## Comparing crystals that contain tungsten by elastic constant C11 and bulk modulus

Using PET-OMAD-S in UPET, we calculated the elastic constant C11 and bulk modulus of 12 crystals that contain tungsten, and the results are collected in the table below.

```
crystal   structure  C11 (GPa)  bulk modulus (GPa)
ZrNbWC3        P3m1        474              282.29
RuWMo2      Heusler        347              279.09
ZrHfWC3        P3m1        488              266.15
AlW2N      P6_3/mmc        373              248.10
WSiC2          P3m1        339              226.35
VW3Si7Ge       I4mm        429              202.16
VWMo2Si8      I-4m2        414              197.99
Hf3WO8        P-4m2        429              196.01
CrWO6        P4/mbm        274              168.22
W3As4        I4/mmm        305              158.73
WSeO6          P4mm        330              102.15
CaWO4        I4_1/a        143               82.04
```

- As a loose trend, the bulk modulus is higher in those crystals whose elastic constant C11 is higher.
- The trend is not without exceptions. The elastic constant C11 of VW3Si7Ge is higher than that of RuWMo2, 429 GPa compared with 347 GPa, but the bulk modulus of VW3Si7Ge is lower: 202.16 GPa against 279.09 GPa.
- A further exception comes from Hf3WO8 and WSiC2. The elastic constant C11 of Hf3WO8 is higher, 429 GPa compared with 339 GPa, but its bulk modulus of 196.01 GPa is lower than the 226.35 GPa found for WSiC2.
- A mean elastic constant C11 of 294 GPa for the 4 crystals that contain oxygen compares with 396 GPa for all the others.
- Of all the crystals here, ZrHfWC3 has the highest elastic constant C11, at 488 GPa, and CaWO4 the lowest elastic constant C11, at 143 GPa.